**Computed minimum direct gap, electron affinity and ionisation energy for films with (11-20) faces**

Calculations with HSEsol, carried out in VASP, provided the minimum direct gap, electron affinity and ionisation energy of the 6 films with (11-20) faces given in the table. The structures used here were obtained from a previous relaxation with LDA.

| crystal | crystal structure | film | minimum direct gap (eV) | electron affinity (eV) | ionisation energy (eV) |
|---|---|---|---|---|---|
| Al2InSb3(11-20) | P3m1 | 8.8 Å | 1.70 | 3.978 | 5.249 |
| AlIn2Sb3(11-20) | P3m1 | 6.7 Å | 0.94 | 4.613 | 5.144 |
| NaYF4(11-20) | R-3m | 5.7 Å | 7.98 | 1.282 | 9.258 |
| BP(11-20) | wurtzite | 9.5 Å | 2.40 | 4.075 | 5.931 |
| TlBiTeSe(11-20) | R3m | 4.3 Å | 1.76 | 3.414 | 5.164 |
| Hg2TeSe(11-20) | P3m1 | 4.4 Å | 2.27 | 3.476 | 5.742 |

The ionisation energy is highest for NaYF4(11-20) (9.258 eV) and lowest for AlIn2Sb3(11-20) (5.144 eV). The minimum direct gaps and ionisation energies in the table are broadly correlated: crystals with a larger minimum direct gap mostly show a higher ionisation energy. Counter to this tendency, the ionisation energy of TlBiTeSe(11-20) (5.164 eV) is lower than that of Al2InSb3(11-20) (5.249 eV), even though the minimum direct gap of TlBiTeSe(11-20) is larger (1.76 eV vs 1.70 eV).